### Electron affinity and minimum direct gap in a set of films that contain sulfur

Here are 12 films that contain sulfur. The columns show electron affinity and minimum direct gap. These are calculated values. The method is r2SCAN, and the program is VASP 6.6.1. The structures came from an earlier relaxation. That relaxation used PBEsol.

```
crystal	crystal structure	film	electron affinity (eV)	minimum direct gap (eV)
GeSnTeS(11-20)	R3m	8.3 Å	3.97	0.913
K3S2Cl3O7(010)	–	8 Å, S at the surface	2.62	3.803
Pb2TeS(110)	P4/mmm	9.4 Å	3.92	0.402
Hg5Si2Ge3S5(11-20)	–	9 Å, Si at the surface	4.61	1.087
VBS4(100)	I-4	5.0 Å	5.33	0.776
Ca2ZrSnS6(010)	P2_1/c	7.0 Å	4.59	1.617
PdSeS(100)	Pca2_1	5.8 Å	4.67	1.000
Pb2SeS(110)	P4/mmm	12.0 Å	3.16	1.339
Ag2S(100)	Cmcm	4.6 Å	3.31	2.463
Zn4TeS3(11-20)	P3m1	9.8 Å	3.29	2.207
MgS(001)	rock salt	12.9 Å	2.33	3.878
Pb5Se2S3(11-20)	R-3m	8.5 Å	3.32	1.523
```

Compare the electron affinity with the minimum direct gap. Crystals with a larger electron affinity mostly have a smaller minimum direct gap. This is a tendency, not a rule. An exception is Hg5Si2Ge3S5(11-20) compared with Pb2TeS(110). Its electron affinity is larger: 4.61 eV versus 3.92 eV. Its minimum direct gap is larger: 1.087 eV versus 0.402 eV. Ca2ZrSnS6(010) and Pb2SeS(110) break the tendency too. Ca2ZrSnS6(010) has the larger electron affinity, with 4.59 eV against 3.16 eV. Yet its minimum direct gap is larger. It is 1.617 eV, against 1.339 eV for Pb2SeS(110). MgS(001) has the largest minimum direct gap in the table, at 3.878 eV. Pb2TeS(110) has the smallest, at 0.402 eV.